# Comparing elastic constant C11, longitudinal speed of sound and maximum zone-centre phonon frequency without LO shift across crystals of space group R3m

The table below gives the elastic constant C11, longitudinal speed of sound and maximum zone-centre phonon frequency without LO shift for 18 crystals of space group R3m. All numbers come from SevenNet-l3i5 calculations run in SevenNet.

| crystal | C11 (GPa) | longitudinal speed of sound (km/s) | max. phonon at Γ, no LO shift (cm⁻¹) |
|---|---|---|---|
| Tl3BiSe3 | 18 | 1.4 | 173.5 |
| InTlSeS | 67 | 3.1 | 211.2 |
| InBSb2 | 55 | 3.3 | 348.9 |
| Zn2Hg3Se2S3 | 75 | 3.4 | 293.9 |
| AlTlSeS | 87 | 3.4 | 320.9 |
| In5SbAs3P | 74 | 3.7 | 301.7 |
| Zn3Cd2Se2S3 | 81 | 4.2 | 306.8 |
| ZrHf2SnS8 | 124 | 4.2 | 337.4 |
| Cu2AgPt | 292 | 4.4 | 238.7 |
| Zn7SeS6 | 114 | 5.0 | 309.8 |
| AlCoAg | 168 | 5.1 | 404.2 |
| ZrVWC2 | 336 | 6.1 | 516.0 |
| Mg3Zn4O7 | 201 | 6.5 | 597.4 |
| Mg3GaInO6 | 199 | 6.7 | 638.0 |
| Al4AsP3 | 145 | 7.1 | 422.6 |
| MgScGaO4 | 234 | 7.5 | 629.1 |
| Y2Sc2AlN5 | 302 | 7.9 | 672.9 |
| TiSi4C5 | 329 | 8.9 | 830.5 |

Of all crystals in the table, TiSi4C5 has the highest maximum zone-centre phonon frequency without LO shift, at 830.5 cm⁻¹. Tl3BiSe3 has the lowest maximum zone-centre phonon frequency without LO shift, at 173.5 cm⁻¹. The columns for maximum zone-centre phonon frequency without LO shift and longitudinal speed of sound show a trend. The longitudinal speed of sound mostly increases as the maximum zone-centre phonon frequency without LO shift increases. Comparing InBSb2 and Cu2AgPt shows an exception. The maximum zone-centre phonon frequency without LO shift is higher for InBSb2 (348.9 cm⁻¹) than for Cu2AgPt (238.7 cm⁻¹). The longitudinal speed of sound, however, is lower for InBSb2 (3.3 km/s) than for Cu2AgPt (4.4 km/s).